**Calculation of density of states near the Fermi level and work function for films with (110) faces**

For 7 films with (110) faces, the density of states near the Fermi level and work function were calculated with PW91 using Quantum ESPRESSO, and the values are given below. The structures used here had been relaxed beforehand with PBEsol.

<table>
<tr><th>crystal</th><th>crystal structure</th><th>film</th><th>DOS within 0.2 eV of the Fermi level (states/eV per atom)</th><th>work function (eV)</th></tr>
<tr><td>Ga2Cu(110)</td><td>–</td><td>10 Å, Ga at the surface</td><td>0.34</td><td>4.46</td></tr>
<tr><td>TiN(110)</td><td>rock salt</td><td>10.4 Å</td><td>0.46</td><td>3.16</td></tr>
<tr><td>Ga6Cu5Pt4(110)</td><td>–</td><td>10 Å, Pt at the surface</td><td>0.47</td><td>5.05</td></tr>
<tr><td>ZnPdRuPb(110)</td><td>P4mm</td><td>11.4 Å</td><td>0.59</td><td>4.39</td></tr>
<tr><td>Sc2ZnPt(110)</td><td>–</td><td>9 Å, Sc at the surface</td><td>0.77</td><td>3.66</td></tr>
<tr><td>ScTaZnPt(110)</td><td>–</td><td>9 Å, Ta at the surface</td><td>0.82</td><td>4.32</td></tr>
<tr><td>AlRu(110)</td><td>CsCl type</td><td>12.6 Å</td><td>0.93</td><td>4.75</td></tr>
</table>

The smallest work function was calculated for TiN(110) and the largest for Ga6Cu5Pt4(110), with values of 3.16 eV and 5.05 eV respectively. No clear relation between the density of states near the Fermi level and the work function is seen in this table.